Crystals of four elements: densities of states near the Fermi level

Listed are 12 crystals of four elements with their densities of states near the Fermi level, as calculated with LDA in VASP 6.6.1. Structural relaxation preceded these calculations and was done with PBEsol. The mean atomic mass column follows directly from each formula and was not calculated.

```
crystal      structure  DOS within 0.2 eV of the Fermi level (states/eV per atom)  mean atomic mass (u)
MnFe3Pd2Pt2       Pmmm                                                      1.367                103.18
Sc6AlHgC2       P4/mmm                                                      0.779                 52.13
Ti3NbSi2Ge2       Pmmm                                                      0.615                 54.74
TaNbW2Mo2         Amm2                                                      0.481                138.91
AlRuBi2O6        Fm-3m                                                      0.457                 64.20
Ti2VCN2           Immm                                                      0.455                 31.12
TiTa2NbN4         P2/m                                                      0.435                 69.84
LaFePO          P4/nmm                                                      0.419                 60.43
HfTiNbN3          Imm2                                                      0.357                 60.21
NiPdSiGe        P2_1/m                                                      0.342                 66.46
AlGa3Sb2N2        Cmm2                                                      0.302                 63.46
WMoSi3Ge          Amm2                                                      0.105                 72.78
```

In this set, the mean atomic mass does not follow the density of states near the Fermi level in any clear way. The highest density of states near the Fermi level is found for MnFe3Pd2Pt2 and the lowest density of states near the Fermi level for WMoSi3Ge, at 1.367 states/eV per atom and 0.105 states/eV per atom.